## Results for crystals of three elements: mean nearest-neighbour distances

The table lists the mean nearest-neighbour distances of 8 crystals of three elements, as calculated with MACE-MPA-0 in MACE 0.3.16. The mean atomic mass is derived from the chemical formula rather than from the calculations.

| crystal | structure | mean atomic mass (u) | mean nearest-neighbour distance (Å) |
|---|---|---|---|
| Y3AlN4 | C2/m | 43.7 | 2.31 |
| Nb4VC5 | R-3m | 48.3 | 2.21 |
| RuMo2Si6 | P-3m1 | 51.3 | 2.43 |
| VNi2Sn | Heusler | 71.8 | 2.62 |
| Si3Ge4Pb | P3m1 | 72.7 | 2.46 |
| TiGaSb | Fdd2 | 79.8 | 2.76 |
| Co4WMo | F-43m | 85.9 | 2.47 |
| Zn3CdTe4 | P3m1 | 102.4 | 2.71 |

The largest mean nearest-neighbour distance in the table is found for TiGaSb (2.76 Å), the smallest for Nb4VC5 (2.21 Å). Crystals with a higher mean atomic mass mostly have a larger mean nearest-neighbour distance as well. One exception is given by Nb4VC5 and Y3AlN4, with values of mean atomic mass of 48.3 u and 43.7 u and values of mean nearest-neighbour distance of 2.21 Å and 2.31 Å. Here the crystal with the higher mean atomic mass, Nb4VC5, has the smaller mean nearest-neighbour distance.